## Calculated minimum direct gap and ionisation energy of films that contain yttrium

Using CP2K, I obtained the minimum direct gap and ionisation energy of 9 films that contain yttrium at the PBE level. These calculated values are listed in the table. All calculations start from structures that I relaxed previously with PBEsol.

| crystal | crystal structure | film | minimum direct gap (eV) | ionisation energy (eV) |
|---|---|---|---|---|
| Y4TeSeC2(11-20) | – | 7 Å, Te at the surface | 0.9 | 3.640 |
| YSc2InN4(100) | I-4m2 | 6.9 Å | 0.9 | 3.720 |
| Y2SeC(11-20) | – | 7 Å, Se at the surface | 0.9 | 3.307 |
| YSc3InN5(010) | Imm2 | 4.6 Å | 1.1 | 3.680 |
| YNbSN2(11-20) | P-6m2 | 3.6 Å | 1.4 | 6.159 |
| Y2Si3N4O3(100) | P-42_1m | 11.4 Å | 1.7 | 4.584 |
| YAl2N3(110) | Cmc2_1 | 10.0 Å | 2.1 | 3.695 |
| NaYSO(11-20) | P3m1 | 4.2 Å | 2.9 | 4.869 |
| YTaO4(100) | P2_1 | 5.1 Å | 3.1 | 6.780 |

With ionisation energies of 3.680 eV and 3.695 eV, YSc3InN5(010) and YAl2N3(110) are almost alike in this respect. Their minimum direct gaps, however, are distinctly different: 1.1 eV and 2.1 eV. As a rule, though not without exception, a crystal with a higher ionisation energy also has a larger minimum direct gap here. I find a departure from this tendency in YSc2InN4(100) and YSc3InN5(010). The ionisation energy is 3.720 eV for YSc2InN4(100) and 3.680 eV for YSc3InN5(010), so it is higher for YSc2InN4(100), yet the minimum direct gap of YSc2InN4(100), 0.9 eV, is smaller than the 1.1 eV of YSc3InN5(010).